### Table of density, band gap and mean nearest-neighbour distance for crystals that contain potassium

For 7 crystals that contain potassium, the density, band gap and mean nearest-neighbour distance were calculated with WC using Quantum ESPRESSO 7.5, and the results are collected in the table below. Note on the mean atomic mass: it follows from the composition and is not an output of the calculations.

```
crystal                   density (g/cm³)  band gap (eV)  mean atomic mass (u)  mean nearest-neighbour distance (Å)
KAs2 (cubic Laves)                  4.476            0.0                    63                               3.0832
KSb2 (cubic Laves)                  4.987            0.0                    94                               3.4013
KMgF3 (cubic perovskite)            3.138            7.1                    24                               2.1623
K2GaAgF6 (Fm-3m)                    3.955            2.0                    37                               2.1746
KBi2 (cubic Laves)                  7.232            0.0                   152                               3.5273
K3Bi (Fm-3m)                        3.506            0.3                    82                               3.6884
K2LaAgCl6 (Fm-3m)                   2.853            3.2                    54                               2.8946
```

The mean nearest-neighbour distance and the mean atomic mass broadly move together: crystals with a larger mean nearest-neighbour distance mostly show a higher mean atomic mass. K3Bi and KSb2 go against this tendency. K3Bi has the larger mean nearest-neighbour distance (3.6884 Å against 3.4013 Å), yet its mean atomic mass is lower (82 u against 94 u). Measured band gaps are usually larger than those obtained with WC.